Calculated density of states near the Fermi level and maximum atomic spin moment of point defects in crystals that contain palladium

Here we compare 17 point defects in crystals that contain palladium in terms of their density of states near the Fermi level and maximum atomic spin moment. The values were computed with r2SCAN, using VASP 6.6.1. All structures were first relaxed with PBEsol and then used as they were.

```
crystal     crystal structure                               defect  DOS within 0.4 eV of the Fermi level (states/eV per atom)  max. spin moment of an atom (μB)
Co5Pd                  P4/mmm                               20% Cu                                                       0.75                               1.9
CoNiPd                   P3m1                               25% Ag                                                       0.93                               2.1
CoNi3PdPt3              P-4m2                             16.7% Cu                                                       0.91                               2.2
PdPt2                  I4/mmm           Co-doped, cell of 27 atoms                                                       1.31                               2.3
Fe3PdN                  Pm-3m                                25% O                                                       0.65                               2.8
Fe3Co5Pd2                P3m1                             16.7% Cu                                                       0.93                               2.9
Fe6PdPt                P4/mmm                             16.7% Ru                                                       0.96                               3.0
Fe2NiPd                P4/mmm                               25% Co                                                       0.66                               3.0
FeCoPd                   Imm2  Fe-on-Co antisite, cell of 27 atoms                                                       0.76                               3.0
FePd                     R-3m                               25% Ni                                                       0.81                               3.0
Fe3Co2Pd               P4/mmm                             16.7% Pt                                                       0.58                               3.1
Fe3CoNiPd                P4mm                             16.7% Al                                                       0.64                               3.2
FeNiPdPt                 Pmmm                               25% Ga                                                       0.59                               3.4
FePd3              Cu3Au type           Ag-doped, cell of 32 atoms                                                       0.74                               3.5
MnFeNi4Pd2                 Pm                               25% Pt                                                       0.51                               3.9
Li2MgMnPd4               R-3m                               25% In                                                       0.37                               4.0
MnCoPd3Pt3              P-4m2                             16.7% Cu                                                       0.68                               4.0
```

If we separate out the 3 crystals that contain manganese, their mean maximum atomic spin moment comes to 4.0 μB, while the rest average 2.8 μB. The maximum atomic spin moment and the density of states near the Fermi level broadly run against each other: where the maximum atomic spin moment is larger, the density of states near the Fermi level is usually lower. One exception is Fe6PdPt with 16.7% Ru: its maximum atomic spin moment of 3.0 μB is larger than that of Co5Pd with 20% Cu (1.9 μB), but its density of states near the Fermi level, 0.96 states/eV per atom, is higher than the 0.75 states/eV per atom of Co5Pd with 20% Cu.